**Computed volume per atom and effective hole mass of crystals that contain phosphorus**

The table lists 7 crystals that contain phosphorus together with their volume per atom and effective hole mass, calculated with WC in SIESTA 5.4.2. Mean atomic masses are included for reference. They are fixed by the formula and are not calculated quantities.

| crystal | structure | mean atomic mass (u) | volume per atom (Å³) | hole mass (mₑ) |
|---|---|---|---|---|
| Ag6AsPO6 | R3 | 60.7 | 13.619 | 0.9 |
| Al3InP4 | R3m | 40.0 | 21.903 | 0.3 |
| AlGa2P3 | Cm | 43.2 | 20.599 | 0.3 |
| GaAlP2 | P-4m2 | 39.7 | 20.640 | 0.3 |
| GaAlP2 | Cm | 39.7 | 20.605 | 0.3 |
| AlGa2As2P | P3m1 | 57.9 | 22.340 | 0.1 |
| Ga5As3P2 | Imm2 | 63.5 | 22.083 | 0.1 |

The volume per atom ranges from 13.619 Å³ for Ag6AsPO6 to 22.340 Å³ for AlGa2As2P. Crystals with a larger volume per atom tend to have a smaller effective hole mass.